## Calculated density of states near the Fermi level, mean nearest-neighbour distance and work function for films that contain tungsten

I ran PBEsol calculations in Quantum ESPRESSO on 9 films that contain tungsten, and the table below collects their density of states near the Fermi level, mean nearest-neighbour distance and work function.

```
crystal       crystal structure                    film  DOS within 0.2 eV of the Fermi level (states/eV per atom)  mean nearest-neighbour distance (Å)  work function (eV)
W4Mo(100)                     –  13 Å, W at the surface                                                       0.72                               2.6225                4.44
TiW3(010)                  Cmmm                   4.5 Å                                                       1.44                               2.5719                4.69
Ta2W2Mo(010)                 Cm                   4.5 Å                                                       1.16                               2.5957                4.65
WMoN(11-20)                 R3m                   4.3 Å                                                       0.80                               1.9816                4.23
NbWC2(110)               P4/mmm                   6.6 Å                                                       0.57                               2.1218                4.09
Ta3W2B5(001)                  –   8 Å, W at the surface                                                       0.55                               2.0533                4.26
TiNi4W(100)                C2/m                   3.9 Å                                                       1.39                               2.5448                4.95
HfWN2(11-20)              P-6m2                   7.3 Å                                                       0.55                               2.1073                4.27
AlCoCuW(110)               P4mm                   3.9 Å                                                       0.86                               2.3963                4.47
```

As a rule, the work function is larger where the density of states near the Fermi level is higher, with some exceptions. I note an exception in WMoN(11-20) and HfWN2(11-20). The density of states near the Fermi level is 0.80 states/eV per atom for WMoN(11-20) and 0.55 states/eV per atom for HfWN2(11-20), and the work function is 4.23 eV and 4.27 eV, so the work function of WMoN(11-20) is smaller.